Summary of band gap, formation energy and volume per atom across crystals of four elements

Below are 9 crystals of four elements with their band gap, formation energy and volume per atom. All values were calculated with SCAN in VASP 6.6.1.

| crystal | band gap (eV) | formation energy (eV/atom) | volume per atom (Å³) |
|---|---|---|---|
| CsVMo2O8 (P-3m1) | 0.0 | -2.37 | 18.583 |
| Zr2TiTaN2 (Amm2) | 0.0 | -1.30 | 14.373 |
| HfTi2Mo3N6 (P3m1) | 0.0 | -1.06 | 10.141 |
| GaInSbP (P3m1) | 0.2 | -0.23 | 26.940 |
| MgCdGe2As4 (I-4) | 0.6 | -0.23 | 24.854 |
| Ag2PbAsI (P3m1) | 0.6 | -0.15 | 27.640 |
| Hf2WMoO10 (Pm) | 1.3 | -2.78 | 12.698 |
| SrTiAl2O6 (I-42m) | 1.7 | -3.17 | 9.845 |
| LuYAl2O6 (R32) | 6.0 | -3.72 | 9.858 |

The volume per atom ranges from 9.845 Å³ for SrTiAl2O6 up to 27.640 Å³ for Ag2PbAsI. On the whole, crystals with a higher formation energy also have a larger volume per atom, though not without exceptions. There are exceptions, such as HfTi2Mo3N6 compared with CsVMo2O8. The formation energy is higher for HfTi2Mo3N6, at -1.06 eV/atom rather than -2.37 eV/atom, and yet the volume per atom is smaller, at 10.141 Å³ rather than 18.583 Å³. The 3 crystals that contain titanium have a mean volume per atom of 11.453 Å³, compared with 20.096 Å³ for the rest.